Computed values of the band gap and Debye temperature are given for 11 crystals of space group P-43m that contain germanium. We used PBEsol within GPAW.

\begin{tabular}{lrr}
\hline
crystal & band gap (eV) & elastic Debye temperature (K) \\
\hline
Zr3HfPt4Ge4 & 1.20 & 304 \\
Hf4Ni4Ge3Sn & 0.54 & 373 \\
Si5Ge3 & 0.39 & 481 \\
Si3Ge5 & 0.30 & 421 \\
Si3Ge4Sn & 0.22 & 379 \\
SiGe7 & 0.17 & 373 \\
SiGe4Sn3 & 0.00 & 288 \\
Li4Ga4Si3Ge & 0.00 & 440 \\
Li4Ga4SiGe3 & 0.00 & 382 \\
Ge7Sn & 0.00 & 314 \\
Ge7C & 0.00 & 370 \\
\hline
\end{tabular}

With Debye temperatures of 373 K and 370 K, Hf4Ni4Ge3Sn and Ge7C are almost equal in Debye temperature. Their band gaps, 0.54 eV and 0.00 eV, are well apart. No systematic dependence of the band gap on the Debye temperature appears in these data.